## Comparing band gap and density among crystals that contain strontium

Here we look at 11 crystals that contain strontium. Their band gap and density, as listed below, are results of calculations with vdW-DF2, performed in SIESTA 5.4.2. The column of mean atomic masses requires no calculation of this kind, since it is determined by the formula alone.

| crystal | structure | band gap (eV) | mean atomic mass (u) | density (g/cm³) |
|---|---|---|---|---|
| BaSrHf2O6 | Fm-3m | 3.57 | 67.79 | 7.4 |
| SrWS4 | I4_1/a | 1.10 | 66.62 | 3.9 |
| SrHfO3 | cubic perovskite | 3.67 | 62.82 | 7.1 |
| BaSrHfNbO6 | Pmmm | 0.00 | 59.23 | 6.6 |
| BaSrZrHfO6 | Pmmm | 3.28 | 59.07 | 6.4 |
| BaSrHfTiO6 | Pmm2 | 2.34 | 54.73 | 6.3 |
| Sr2ZrHfO6 | Pmna | 3.51 | 54.09 | 6.1 |
| SrClF | P4/nmm | 5.84 | 47.36 | 3.7 |
| Sr2ZrRuO6 | Pmna | 0.00 | 46.35 | 5.4 |
| SrZrO3 | Cm | 3.42 | 45.37 | 4.7 |
| Sr2ZrTiO6 | Pmna | 1.91 | 41.03 | 4.9 |

For the crystals listed, mean atomic mass and band gap appear to be unrelated. For BaSrHfNbO6 the mean atomic mass is 59.23 u and for BaSrZrHfO6 it is 59.07 u, almost the same value. The band gap, on the other hand, is 0.00 eV for BaSrHfNbO6 and 3.28 eV for BaSrZrHfO6.